Crystals that contain lead: calculated volume per atom and density

This table summarises the volume per atom and density of 6 crystals that contain lead. Each value comes from a revPBE calculation run in ABINIT. revPBE usually gives volumes slightly larger than measured, and so densities slightly too low.

| crystal | volume per atom (Å³) | density (g/cm³) |
|---|---|---|
| CaPbSe2 (P4/mmm) | 29.235 | 5.754 |
| PbTiO3 (cubic perovskite) | 12.728 | 7.908 |
| CaPbTe2 (P4/mmm) | 35.194 | 5.927 |
| HfPbO3 (cubic perovskite) | 14.601 | 9.865 |
| PbZrO3 (cubic perovskite) | 14.899 | 7.722 |
| CaPbS2 (P4/mmm) | 26.076 | 4.957 |

At 9.865 g/cm³, the density of HfPbO3 is the highest in the set. At the other end, CaPbS2 has a density of 4.957 g/cm³. Sorting the table by volume per atom shows the density generally decreasing, with some exceptions. For CaPbTe2 and CaPbS2 the pattern is reversed: CaPbTe2 has the larger volume per atom (35.194 Å³ vs 26.076 Å³) but the higher density (5.927 g/cm³ vs 4.957 g/cm³). CaPbTe2 is the denser of the two even though it has the larger volume per atom. The reason is that its atoms are heavier on average, at 126 u against 78 u for CaPbS2. A steady rise in the density is seen when a single element is taken down its group: CaPbS2 4.957 g/cm³, CaPbSe2 5.754 g/cm³, CaPbTe2 5.927 g/cm³. The 3 crystals that contain calcium have a mean density of 5.546 g/cm³, compared with 8.498 g/cm³ for the rest.